Crystals that contain hafnium: calculated bulk modulus and elastic constant C33

Calculations with MACE-MPA-0 in MACE provided the bulk modulus and elastic constant C33 of 10 crystals that contain hafnium, which are listed in the table below.

<table>
<tr><th>crystal</th><th>structure</th><th>bulk modulus (GPa)</th><th>C33 (GPa)</th></tr>
<tr><td>Hf2CoAuSn2</td><td>R3m</td><td>128</td><td>199</td></tr>
<tr><td>HfWN2</td><td>P-3m1</td><td>253</td><td>476</td></tr>
<tr><td>Zr4HfO10</td><td>R-3m</td><td>234</td><td>291</td></tr>
<tr><td>Hf2NiIr</td><td>P4/mmm</td><td>160</td><td>189</td></tr>
<tr><td>MgHfN2</td><td>P3m1</td><td>168</td><td>327</td></tr>
<tr><td>Hf6AlSiC4</td><td>P-6m2</td><td>187</td><td>340</td></tr>
<tr><td>MgHfAl2O6</td><td>R3</td><td>168</td><td>259</td></tr>
<tr><td>YZr2Hf</td><td>P3m1</td><td>84</td><td>133</td></tr>
<tr><td>HfWN</td><td>P3m1</td><td>221</td><td>390</td></tr>
<tr><td>SrHfNi2Sb2</td><td>R3m</td><td>64</td><td>75</td></tr>
</table>

For most pairs of crystals, the one with the higher bulk modulus also has the higher elastic constant C33. The comparison of Zr4HfO10 with Hf6AlSiC4 departs from the trend: the bulk modulus is 234 GPa for Zr4HfO10 and 187 GPa for Hf6AlSiC4, but the elastic constant C33 is 291 GPa and 340 GPa, so Zr4HfO10 has the lower value. Of all entries, HfWN2 shows the highest bulk modulus and SrHfNi2Sb2 the lowest, with values of 253 GPa and 64 GPa.

Not all of these crystals are necessarily accessible in practice. The calculations do not address this, and some exist only on paper.